Films with (001) faces: electron affinity, surface energy, minimum direct gap and ionisation energy

The table below gathers 7 films with (001) faces and gives their electron affinity, surface energy, minimum direct gap and ionisation energy, all calculated with r2SCAN in GPAW.

```
crystal      crystal structure    film  electron affinity (eV)  surface energy (J/m²)  minimum direct gap (eV)  ionisation energy (eV)
InAs(001)                 Pa-3  11.1 Å                   4.391                  0.465                      0.6                   5.005
HfO2(001)               rutile   8.0 Å                   1.660                  2.313                      3.8                   5.438
MgGeO2(001)               Pnma  10.1 Å                   3.539                  0.524                      2.2                   5.597
ZnS(001)              P4_2/mnm   7.6 Å                   3.272                  0.576                      3.1                   6.410
TiO2(001)                 Pnma  18.0 Å                   3.849                  0.857                      3.2                   6.884
HfSnO4(001)             P2_1/c   5.3 Å                   3.999                  1.530                      3.1                   7.140
SiGeO4(001)               P2_1  21.1 Å                   4.793                  1.763                      3.6                   8.363
```

Of all the crystals listed, HfO2(001) has the largest minimum direct gap, namely 3.8 eV, and InAs(001) the smallest, namely 0.6 eV. In most cases, the crystals with the larger minimum direct gap are also the ones with the higher surface energy. Not every crystal follows suit. Although TiO2(001) exceeds HfSnO4(001) in minimum direct gap, with 3.2 eV against 3.1 eV, its surface energy of 0.857 J/m² is lower than that of HfSnO4(001), which is 1.530 J/m².